## Calculated values of distance to the site's neighbours and substitution energy across lead-doped crystals

For 11 lead-doped crystals, we calculated the distance to the site's neighbours and substitution energy with PBEsol, using the unnamed plane-wave code, and the results are collected in the table below.

| crystal | crystal structure | defect | mean distance to neighbours (Å) | substitution energy (eV) |
|---|---|---|---|---|
| ThSb2 | Cmme | Pb-doped, +1.5% biaxial strain in the (110) plane, cell of 24 atoms | 3.27 | 1.340 |
| NaSn2 | C2/m | Pb-doped, cell of 24 atoms | 3.00 | 0.294 |
| Nb3Sn | Pm-3n | Pb-doped, cell of 32 atoms | 2.97 | 1.109 |
| TiBr3 | – | Pb-doped, sheet, cell of 32 atoms | 2.92 | 1.626 |
| GeSe | – | Pb-doped, sheet, cell of 32 atoms | 2.85 | -0.343 |
| InPt7 | Fm-3m | Pb-doped, cell of 32 atoms | 2.84 | 1.290 |
| GaInSe2 | – | Pb-doped, sheet, cell of 36 atoms | 2.77 | 1.405 |
| Cu2ZnSnS4 | I-42m | Pb-doped, cell of 40 atoms | 2.77 | 1.512 |
| CaP | P-62m | Pb-doped, cell of 36 atoms | 2.59 | 2.451 |
| Zn3Al2SnO8 | Cm | Pb-doped, cell of 28 atoms | 2.19 | 6.885 |
| Sr2NbAlO6 | Fm-3m | Pb-doped, cell of 40 atoms | 2.18 | 8.505 |

Of all the entries, Pb-doped ThSb2 reaches the largest distance to the site's neighbours, 3.27 Å, whereas Pb-doped Sr2NbAlO6 shows the smallest, 2.18 Å. In general, the distance to the site's neighbours is smaller where the substitution energy is higher, although the trend is not strict. The trend does not hold for Pb-doped ThSb2 and Pb-doped GeSe. Although the substitution energy of Pb-doped ThSb2, 1.340 eV, is higher than that of Pb-doped GeSe, -0.343 eV, its distance to the site's neighbours is larger, at 3.27 Å against 2.85 Å.

The defect energies are for neutral defects, where atoms are exchanged with the pure elements.